### Volume per atom and lattice parameter c in a set of crystals of the CdI2 type

The table below lists the volume per atom and lattice parameter c of 7 crystals of the CdI2 type, as calculated with r2SCAN+D4 in VASP 6.6.1.

```
crystal  volume per atom (Å³)   c (Å)
MgI2                     34.8  6.9647
SiTe2                    28.1  6.7925
MgBr2                    26.8  6.3335
SiSe2                    21.7  6.2045
MgCl2                    22.2  5.8730
BeCl2                    17.5  5.7612
MgF2                     11.6  4.3114
```

The lattice parameter c ranges from 4.3114 Å for MgF2 to 6.9647 Å for MgI2. As the lattice parameter c increases, the volume per atom mostly increases too. An exception is SiSe2. Its lattice parameter c of 6.2045 Å exceeds the 5.8730 Å of MgCl2, but its volume per atom, 21.7 Å³, is smaller than that of MgCl2, 22.2 Å³. Consider the series MgF2 4.3114 Å, MgCl2 5.8730 Å, MgBr2 6.3335 Å, MgI2 6.9647 Å. Only one element differs from step to step, each time the next one down its group, and the lattice parameter c becomes larger at each step.